For 10 crystals that contain tellurium, we calculate the densities of states near the Fermi level with r2SCAN+rVV10, running the calculations in VASP 6.6.1, and collect the results in the table below. The structures come from an earlier relaxation with PBE. Unlike the other columns, the mean atomic mass needs no calculation beyond the formula itself.

```
crystal      structure  DOS within 0.2 eV of the Fermi level (states/eV per atom)  mean atomic mass (u)
Ba2ZrHfTe6       P-3m1                                                       0.30                   131
Cd4Te2SeS       P4/mmm                                                       0.18                   102
Pt3Te2Se4         C2/m                                                       0.25                   128
MoTeSe6         P4/mmm                                                       0.68                    87
Mn3HgTe4         P-3m1                                                       0.47                   109
Cd4Te2SeS         P2/m                                                       0.21                   102
Hg4Te2SeS       P4/mmm                                                       0.53                   146
CoPd3Te2Se2       P3m1                                                       0.66                    99
ZrSiTe          P4/nmm                                                       0.22                    82
RhTe2        CdI2 type                                                       0.54                   119
```

The mean atomic mass and the density of states near the Fermi level show no clear relation in this table. No crystal here has a density of states near the Fermi level above that of MoTeSe6, 0.68 states/eV per atom, and none falls below that of Cd4Te2SeS (P4/mmm), 0.18 states/eV per atom.